**Crystals that contain strontium: Debye temperature and mean nearest-neighbour distance**

We calculated the Debye temperature and mean nearest-neighbour distance of 8 crystals that contain strontium. The method was PBE, and the program was Quantum ESPRESSO.

<table>
<tr><th>crystal</th><th>elastic Debye temperature (K)</th><th>mean nearest-neighbour distance (Å)</th></tr>
<tr><td>SrZrTiPbO6 (Pmm2)</td><td>369.9</td><td>2.0630</td></tr>
<tr><td>SrTi2PbO6 (Fm-3m)</td><td>559.7</td><td>2.1403</td></tr>
<tr><td>SrZrO3 (cubic perovskite)</td><td>563.4</td><td>2.2573</td></tr>
<tr><td>SrSi2 (P4_332)</td><td>343.4</td><td>2.6878</td></tr>
<tr><td>BaSr3Cl4F4 (I4mm)</td><td>270.0</td><td>2.7378</td></tr>
<tr><td>Sr6SnPbO2 (Fm-3m)</td><td>278.5</td><td>2.8085</td></tr>
<tr><td>Sr4Se3S (Pm-3m)</td><td>273.3</td><td>3.1190</td></tr>
<tr><td>SrHg (CsCl type)</td><td>148.5</td><td>3.4683</td></tr>
</table>

The Debye temperature of SrZrO3 is the highest in this set, at 563.4 K. At the other end, SrHg has a Debye temperature of 148.5 K. Crystals with a higher Debye temperature tend to have a smaller mean nearest-neighbour distance. The trend is not strict. SrZrO3 and SrZrTiPbO6 run against this trend. SrZrO3 has the higher Debye temperature (563.4 K against 369.9 K). Yet its mean nearest-neighbour distance is larger, at 2.2573 Å against 2.0630 Å. The mean Debye temperature is 442.9 K for the 4 crystals that contain oxygen. It is 258.8 K for all other crystals listed. Calculations of this kind do not show whether all of these crystals can be made. Some of them exist only on paper.